This table contains calculated values of mean nearest-neighbour distance, formation energy and density for 10 crystals that contain aluminium. The calculations used PET-OMat-S and were carried out in UPET.

| crystal | structure | mean nearest-neighbour distance (Å) | formation energy (eV/atom) | density (g/cm³) |
|---|---|---|---|---|
| AlInB2N4 | P3m1 | 1.70 | −0.3850 | 4.83 |
| Al3GaB2P6 | Cm | 2.15 | −0.3373 | 2.83 |
| Sc3AlN4 | C2/m | 2.18 | −1.7188 | 4.18 |
| Nb2AlC | P6_3/mmc | 2.37 | −0.5331 | 6.30 |
| Al4NiCu | Cmmm | 2.47 | −0.2253 | 4.08 |
| Al3Ni3CuPt | P4mm | 2.50 | −0.5767 | 8.60 |
| Ti3Al2Ni3 | Pm | 2.54 | −0.4137 | 5.62 |
| Sc2AlP3 | Immm | 2.58 | −1.0379 | 3.21 |
| MnAlInCo | Imma | 2.67 | −0.0019 | 7.37 |
| TiNbAl2Pt4 | P4/mmm | 2.76 | −0.8081 | 13.02 |

In this set of crystals, mean nearest-neighbour distance shows no clear dependence on formation energy. Of all entries, MnAlInCo has the highest formation energy, −0.0019 eV/atom, and Sc3AlN4 the lowest, −1.7188 eV/atom.

Whether each of these crystals can actually be made is not determined by such calculations. Some are known only on paper.